This entry covers 10 crystals of two elements. Their density, minimum optical phonon frequency and mean nearest-neighbour distance were calculated with LDA, using SIESTA. The mean atomic mass is given for reference. It follows from the formula alone.

```
crystal	mean atomic mass (u)	density (g/cm³)	min. optical phonon at Γ (cm⁻¹)	mean nearest-neighbour distance (Å)
SiO2 (CdI2 type)	20.03	3.69	566	1.783
Ta2O5 (Cmmm)	63.13	7.81	18	1.917
Na2O (antifluorite)	20.66	2.58	255	2.349
MoSe2 (R3m)	84.63	7.18	169	2.528
AlCu (Fd-3m)	45.26	5.81	137	2.561
LiRh (WC type)	54.92	7.23	199	2.612
SnSe2 (Fd-3m)	92.22	5.96	38	2.717
SrAl4 (I4/mmm)	39.11	3.07	60	2.750
Bi2S3 (R-3m)	102.83	6.99	50	2.783
SrAu5 (P6/mmm)	178.75	14.51	44	2.857
```

Of all entries, SiO2 shows the highest minimum optical phonon frequency (566 cm⁻¹). The lowest minimum optical phonon frequency belongs to Ta2O5 (18 cm⁻¹). In this table, the mean atomic mass tends to be lower where the minimum optical phonon frequency is higher.

Bi2S3 and Ta2O5 do not fit the tendency. The minimum optical phonon frequency is 50 cm⁻¹ for Bi2S3 and 18 cm⁻¹ for Ta2O5. The mean atomic mass is 102.83 u for Bi2S3 and 63.13 u for Ta2O5, so the mean atomic mass of Bi2S3 is higher. The mean minimum optical phonon frequency is 280 cm⁻¹ for the 3 crystals that contain oxygen. It is 100 cm⁻¹ for the remaining ones.